**Calculated maximum gap near the Fermi level and defect formation energy of point defects in crystals that contain silver**

The table lists the maximum gap near the Fermi level and defect formation energy of 16 point defects in crystals that contain silver. All values were calculated with PBEsol in Quantum ESPRESSO.

| crystal | crystal structure | defect | max. gap near the Fermi level (eV) | defect formation energy (eV) |
|---|---|---|---|---|
| Ag3AsS3 | R3c | S vacancy, cell of 27 atoms | 0.78 | 1.41 |
| YAgO2 | P6_3/mmc | Ag vacancy, cell of 31 atoms | 2.80 | 1.77 |
| NaAgBrCl | R3m | Na-on-Ag antisite, cell of 28 atoms | 2.24 | -2.73 |
| AgPS3 | C2/m | P interstitial, cell of 31 atoms | 0.80 | 1.45 |
| GaAgO2 | R-3m | Ga-on-Ag antisite, cell of 28 atoms | 0.79 | -0.49 |
| Ga2CuAgSe4 | I-4 | Cu vacancy, cell of 31 atoms | 0.44 | 0.51 |
| NaAgO | I4/mmm | Ag-on-Na antisite, cell of 36 atoms | 1.20 | 2.31 |
| Ag2S | Cmcm | Ag-on-S antisite, −1% biaxial strain in the (001) plane, cell of 24 atoms | 0.28 | 1.27 |
| Cs2InAgCl6 | Fm-3m | Cl vacancy, cell of 29 atoms | 0.39 | 2.41 |
| LaAgF4 | R-3m | La vacancy, cell of 23 atoms | 2.96 | 12.37 |
| Cu7AgO4 | C2/m | Cu vacancy (site 4 of 4), cell of 35 atoms | 0.55 | 0.72 |
| CuAg7O4 | R-3m | Ag interstitial, cell of 25 atoms | 0.21 | 1.00 |
| Ag3SbS3 | R3c | Sb vacancy, cell of 27 atoms | 0.66 | 2.61 |
| Ag2O | P4_2/nnm | O vacancy, +1.5% biaxial strain in the (001) plane, cell of 23 atoms | 0.73 | 0.43 |
| Ag2GeS3 | Cmc2_1 | Ge vacancy, cell of 35 atoms | 0.38 | 2.33 |
| CuAgI2 | P3m1 | Cu-on-Ag antisite, cell of 36 atoms | 0.99 | 0.13 |

The defect formation energy is highest for the La vacancy in LaAgF4, at 12.37 eV, and lowest for the Na-on-Ag antisite in NaAgBrCl, at -2.73 eV. Defect formation energy and maximum gap near the Fermi level vary without a clear pattern across the table. Only neutral defects are considered. The pure elements serve as the reservoirs for exchanged atoms.